**Crystals that contain tin: volume per atom and elastic constant C12**

For 10 crystals that contain tin, the volume per atom and elastic constant C12 below were computed with PET-OMat-S using UPET. Unlike the other columns, the mean atomic mass is fixed by the formula.

| crystal | structure | mean atomic mass (u) | volume per atom (Å³) | C12 (GPa) |
|---|---|---|---|---|
| SnSb2Te2Se2 | R-3m | 110.8 | 28.994 | 36 |
| SnSeS | R3m | 76.6 | 26.053 | 19 |
| Sn4SeS7 | R3m | 64.9 | 24.671 | 19 |
| LiMgSn | half-Heusler | 50.0 | 21.876 | 35 |
| Be2GeSnAs4 | I-4 | 63.6 | 21.561 | 43 |
| Cu5AuSn6 | P-3m1 | 102.2 | 20.108 | 63 |
| HfSnC2 | P3m1 | 80.3 | 16.213 | 100 |
| Co3Ag3Sn2 | R-3m | 92.2 | 16.129 | 91 |
| Cu5Pd4Sn3 | P3m1 | 91.6 | 15.449 | 110 |
| Cu2PdSn | F-43m | 88.1 | 15.256 | 123 |

Where the volume per atom is larger, the elastic constant C12 tends to be lower. SnSb2Te2Se2 goes against this: its volume per atom is larger than that of Sn4SeS7 (28.994 Å³ against 24.671 Å³), yet its elastic constant C12 is higher (36 GPa against 19 GPa). Averaged over the 3 crystals that contain selenium, the elastic constant C12 is 25 GPa, against 81 GPa for the remainder.